Calculated density and mean nearest-neighbour distance of crystals of space group Amm2

The table lists the density and mean nearest-neighbour distance of 11 crystals of space group Amm2, calculated with MACE-MPA-0 in MACE 0.3.16. No calculation is needed for the mean atomic mass, which follows from the formula.

```
crystal       density (g/cm³)  mean atomic mass (u)  mean nearest-neighbour distance (Å)
Li8SiGeO8                 2.7                    16                                1.837
MoTeSeO9                  4.6                    37                                1.866
RuWO5                     6.4                    52                                1.909
NbSn2BiO6                 6.0                    64                                2.053
SrSn2PbO6                 7.5                    63                                2.174
SrZrO3                    5.1                    45                                2.178
In2W2BC                  11.3                   103                                2.353
Au4SnPbP4                 9.6                   124                                2.412
Ga3InSbAs3                5.2                    84                                2.532
Ga3InSb3As                5.3                    96                                2.651
Sr8Au5Pt3As8              8.0                   120                                2.786
```

Of all entries, In2W2BC has the highest density (11.3 g/cm³). The lowest belongs to Li8SiGeO8 (2.7 g/cm³). Most crystals with a higher density also show a higher mean atomic mass. RuWO5 departs from the tendency relative to Ga3InSbAs3: a higher density (6.4 g/cm³ against 5.2 g/cm³) with a lower mean atomic mass (52 u against 84 u). The heavier atoms of Ga3InSbAs3 would raise its density. Its volume per atom of 26.7 Å³, against 13.6 Å³ for RuWO5, lowers it by more. Density being mean atomic mass divided by volume per atom, Ga3InSbAs3 ends up the less dense crystal. Averaged over the 6 crystals that contain oxygen, the density is 5.4 g/cm³. Over the remaining crystals it is 7.9 g/cm³.

Some of these crystals exist only on paper, and calculations of this kind do not show which ones can be made.